The table below lists the work function, density of states near the Fermi level and mean nearest-neighbour distance of 6 films with (11-20) faces, all calculated with LDA in VASP.

\begin{tabular}{lrrrrr}
\hline
crystal & crystal structure & film & work function (eV) & DOS within 0.2 eV of the Fermi level (states/eV per atom) & mean nearest-neighbour distance (Å) \\
\hline
Al6NiRu(11-20) & P-6m2 & 8.4 Å & 4.6 & 0.3 & 2.43 \\
MgAg(11-20) & R-3m & 8.9 Å & 3.6 & 0.4 & 2.76 \\
RuWN2(11-20) & P3m1 & 4.2 Å & 4.3 & 0.5 & 1.93 \\
MgTiB4(11-20) & P6/mmm & 4.5 Å & 4.8 & 0.5 & 1.89 \\
Li(11-20) & – & 8 Å, Li at the surface & 3.0 & 0.6 & 2.94 \\
TiS(11-20) & WC type & 6.4 Å & 4.0 & 1.0 & 2.38 \\
\hline
\end{tabular}

Among these crystals, MgTiB4(11-20) has the largest work function, at 4.8 eV, while Li(11-20) has the smallest work function, at 3.0 eV. Crystals with a larger mean nearest-neighbour distance mostly have a smaller work function, though the trend is not strict. Not every crystal fits, though. Al6NiRu(11-20) has a mean nearest-neighbour distance of 2.43 Å against 1.93 Å for RuWN2(11-20), but its work function, at 4.6 eV, is larger than the 4.3 eV of RuWN2(11-20).